Lattice parameter a, density and density of states near the Fermi level for a set of crystals of the CsCl type

For 7 crystals of the CsCl type, we calculated lattice parameter a, density and density of states near the Fermi level with optB88-vdW, using Quantum ESPRESSO. The results are given in the following table. Unlike the other columns, the mean atomic mass is taken from the formula and not from the calculations.

```
crystal,a (Å),density (g/cm³),mean atomic mass (u),DOS within 0.2 eV of the Fermi level (states/eV per atom)
MgSc,3.57,2.524,34.63,1.3
ScAg,3.42,6.366,76.41,0.8
LiMg,3.43,1.285,15.62,0.4
MgPd,3.17,6.798,65.36,0.4
MgAg,3.32,6.017,66.09,0.3
MgAu,3.29,10.284,110.64,0.3
CdAg,3.37,9.565,110.14,0.3
```

- The largest lattice parameter a in the table belongs to MgSc, at 3.57 Å, and the smallest to MgPd, at 3.17 Å.
- The lattice parameter a and the density tend to move in opposite directions: a larger lattice parameter a usually comes with a lower density.
- Against this trend, MgSc has a larger lattice parameter a than LiMg (3.57 Å versus 3.43 Å), and still the density of MgSc is higher: 2.524 g/cm³ against 1.285 g/cm³.
- The lattice parameter a is almost equal for ScAg (3.42 Å) and LiMg (3.43 Å), whereas the density is 6.366 g/cm³ for the former and 1.285 g/cm³ for the latter.